Minimum direct gap and effective hole mass of sheets that contain sulfur

This table holds minimum direct gap and effective hole mass for 14 sheets that contain sulfur. The values come from r2SCAN+D3(BJ) calculations run in GPAW.

```
crystal	form	minimum direct gap (eV)	hole mass (mₑ)
SnSeS	5 layers	0.9	0.43
MnS2	single layer	0.9	1.71
ZrHfS4	2 layers	1.5	0.28
GeSn3S8	2 layers	1.5	0.42
ZrSeS	2 layers	1.5	0.24
W3SeS5	2 layers	1.6	1.04
ZrHf2Se4S2	2 layers	1.7	0.23
ZrHfSn2S8	2 layers	1.8	0.43
Hf3SeS5	3 layers	1.9	0.27
Ga4TeSeS2	single layer	1.9	0.21
Pt2SnSe4S2	single layer	2.0	0.99
Ga2In2Se3S	single layer	2.3	3.69
GaInS3	2 layers	2.6	1.61
SiS2	single layer	2.6	0.63
```

The 3 crystals that contain gallium have a mean minimum direct gap of 2.3 eV. The others average 1.6 eV. Knowing the minimum direct gap of a crystal in this table tells little about its effective hole mass.